Here are volume per atom and effective electron mass for 19 crystals of space group Cm. The calculations used PBEsol and were carried out in GPAW 26.7.0.

```
crystal       volume per atom (Å³)  electron mass (mₑ)
InAlN2                       12.81               0.159
Mn2CuBiSe4                   23.91               0.886
TaBi2SbO8                    13.59               1.007
ScAlN2                        9.78               0.340
Mg5HgTe2Se3S                 28.07               0.158
Cu4I3Cl                      24.65               0.176
Sn3TeSe4S                    26.24               0.267
In2SiGeO7                    12.45               0.296
RbKSe3                       30.60               0.522
AlGa3SbAs3                   24.33               0.041
ZnCd4SeS4                    24.03               0.107
MgZnCd2O4                    13.87               0.111
CsPTeH2O3                    18.98               0.666
Al5Sb2As2P                   24.69               0.334
MgZn3Cd2O6                   13.11               0.112
CsRbK2Se6                    31.61               0.514
NaLiY2Se4                    23.44               0.425
CaMg2ZnCd2O6                 14.03               0.246
LuYO3                        13.10               1.053
```

The effective electron mass ranges from 0.041 mₑ for AlGa3SbAs3 to 1.053 mₑ for LuYO3. In this table, effective electron mass and volume per atom show no clear relation.

For the 4 crystals that contain cadmium, the effective electron mass averages 0.144 mₑ. For all others it averages 0.456 mₑ. Compare InAlN2 with Mg5HgTe2Se3S. Their effective electron masses nearly match, at 0.159 mₑ and 0.158 mₑ. Their volumes per atom do not, at 12.81 Å³ and 28.07 Å³.